# Results for films with (110) faces: electron affinity and minimum direct gap

The table lists the electron affinity and minimum direct gap of 17 films with (110) faces. All values were calculated with PBE in VASP 6.6.1. Relaxation of the structures was done first, with PBEsol.

| crystal | crystal structure | film | electron affinity (eV) | minimum direct gap (eV) |
|---|---|---|---|---|
| BaSrF4(110) | – | 8 Å, Ba at the surface | 0.8 | 5.357 |
| CsBr(110) | CsCl type | 9.0 Å | 1.3 | 3.880 |
| SrTe(110) | – | 9 Å, Sr at the surface | 2.5 | 1.877 |
| Mg3Zn2O5(110) | I4/mmm | 6.4 Å | 2.7 | 2.659 |
| ZnTe(110) | zinc blende | 17.2 Å | 3.4 | 1.642 |
| CdTe(110) | zinc blende | 11.4 Å | 3.9 | 1.347 |
| NaAgO(110) | half-Heusler | 3.9 Å | 3.9 | 1.708 |
| BN(110) | – | 8 Å, B at the surface | 4.1 | 3.043 |
| TiO2(110) | I4_1/amd | 4.0 Å | 4.1 | 1.848 |
| AgGaS2(110) | I-42d | 6.0 Å | 4.2 | 1.787 |
| InAs(110) | zinc blende | 12.9 Å | 4.2 | 0.602 |
| GaP(110) | zinc blende | 9.6 Å | 4.4 | 1.688 |
| CdS(110) | zinc blende | 12.4 Å | 4.4 | 1.577 |
| SiTe2(110) | I-42d | 11.1 Å | 4.4 | 0.989 |
| MgV2O6(110) | C2/m | 6.5 Å | 4.9 | 2.557 |
| ZnF2(110) | rutile | 13.3 Å | 5.1 | 3.062 |
| SiGeO4(110) | I4_1md | 6.5 Å | 5.4 | 3.057 |

In minimum direct gap, BaSrF4(110) leads the table with 5.357 eV. InAs(110) comes last with 0.602 eV. Sorting by the electron affinity does not sort the minimum direct gap in any clear way. Averaged over the 4 crystals that contain tellurium, the minimum direct gap is 1.464 eV. Averaged over the others, it is 2.525 eV.